For 15 crystals of three elements, I give the elastic constant C13, bulk modulus and elastic constant C33 below. These are calculated values, obtained with HSE06 as implemented in the unnamed plane-wave code.

```
crystal   structure  C13 (GPa)  bulk modulus (GPa)  C33 (GPa)
Ti3VC4       I4/mmm        138              294.02     604.76
Hf3C2N       I4/mmm        111              261.32     561.12
TaMoSi        P-62m        168              252.18     388.04
ZrCo2Si2     I4/mmm        123              206.17     369.37
CdRe3Ge2     P6/mmm        100              203.99     350.68
GaNi5P       P4/mmm        140              202.74     318.40
Ta6As5P       P-62m        153              196.16     412.84
ZrCuN2         P3m1         99              185.20     314.22
Ti2TaSi2     P4/mbm        120              181.30     224.45
Nb2Al3Ni   P6_3/mmc        100              170.08     335.29
Al10WMo        P312         62              134.23     303.77
In4CoPd      P4/mmm         69               91.26     136.57
Mg2Cd3S5      I-4m2         52               59.26      71.92
Al2CdTe4      P-42m         21               32.52      43.64
CaAl2Te4      P-42m         18               27.69      39.35
```

As a rule, the elastic constant C33 is higher where the bulk modulus is higher, with some exceptions. Compare ZrCo2Si2 with Ta6As5P: ZrCo2Si2 has the higher bulk modulus (206.17 GPa versus 196.16 GPa), but an elastic constant C33 (369.37 GPa) that is lower than that of Ta6As5P (412.84 GPa). The tendency also fails for ZrCuN2 and Nb2Al3Ni. I get 185.20 GPa and 170.08 GPa for the bulk modulus, so ZrCuN2 has the higher bulk modulus, but I get 314.22 GPa and 335.29 GPa for the elastic constant C33, so its elastic constant C33 is lower. The 4 crystals that contain aluminium have a mean bulk modulus of 91.13 GPa. The others average 193.96 GPa. I find the highest bulk modulus for Ti3VC4 (294.02 GPa) and the lowest for CaAl2Te4 (27.69 GPa).